**Calculated elastic constant C44, elastic constant C12 and elastic constant C11 of crystals that contain cadmium**

We calculated the elastic constant C44, elastic constant C12 and elastic constant C11 of 7 crystals that contain cadmium with r2SCAN+D4, using VASP. The results are collected in the table.

```
crystal             C44 (GPa)  C12 (GPa)  C11 (GPa)
CsCdSb (P4/nmm)             5      10.09      41.90
CaCd (CsCl type)           33      28.34      51.49
CdTe (zinc blende)         20      36.66      53.03
KCdSb (P4/nmm)             10      12.38      56.25
CdSe (zinc blende)         22      48.30      64.31
CdH2O2 (P-3m1)             21      59.65     122.81
CdS (rock salt)            35      58.98     139.43
```

The highest elastic constant C11 in the table belongs to CdS, at 139.43 GPa. The lowest belongs to CsCdSb, at 41.90 GPa. On the whole, a higher elastic constant C11 goes together with a higher elastic constant C12 in this table. Compare KCdSb with CaCd. The elastic constant C11 of KCdSb is higher (56.25 GPa against 51.49 GPa), while its elastic constant C12 is lower (12.38 GPa against 28.34 GPa), contrary to the tendency.